**Work function and surface energy of films with (010) faces that contain carbon**

The 11 films with (010) faces that contain carbon in the table come with their work function and surface energy. These are r2SCAN results from the unnamed code.

```
crystal	crystal structure	film	work function (eV)	surface energy (J/m²)
W2C(010)	Pbcn	6.0 Å	4.4	3.289
Ta2WCN2(010)	Amm2	17.5 Å	4.3	3.575
Ta2VC3(010)	Immm	4.4 Å	3.4	1.718
Hf2TiCN2(010)	Imm2	11.3 Å	2.6	1.689
Ti2SiC(010)	Pmc2_1	14.1 Å	4.3	2.269
TaNb2CN2(010)	Imm2	6.6 Å	3.0	1.714
HfTa2Nb2C5(010)	Imm2	9.0 Å	3.4	1.608
TiNbCN(010)	C2/m	7.7 Å	3.5	3.099
ZrTa3C4(010)	P2_1/m	8.0 Å	3.6	3.482
Ta3CN2(010)	Cm	4.4 Å	4.3	3.281
TaNbC2(010)	R-3m	9.4 Å	3.8	3.286
```

Of all entries, W2C(010) has the largest work function, 4.4 eV. Hf2TiCN2(010) has the smallest one, 2.6 eV. In this table, surface energy and work function tend to rise together. Compare ZrTa3C4(010) (surface energy 3.482 J/m², work function 3.6 eV) with Ti2SiC(010) (surface energy 2.269 J/m², work function 4.3 eV). Here the crystal with the higher surface energy has the smaller work function. Ta2WCN2(010) and W2C(010) are another exception. Ta2WCN2(010) has the higher surface energy, with 3.575 J/m² against 3.289 J/m². Yet its work function is smaller, with 4.3 eV against 4.4 eV. Ta2VC3(010) has a surface energy of 1.718 J/m² and Hf2TiCN2(010) one of 1.689 J/m². Their work function values, 3.4 eV and 2.6 eV, lie well apart.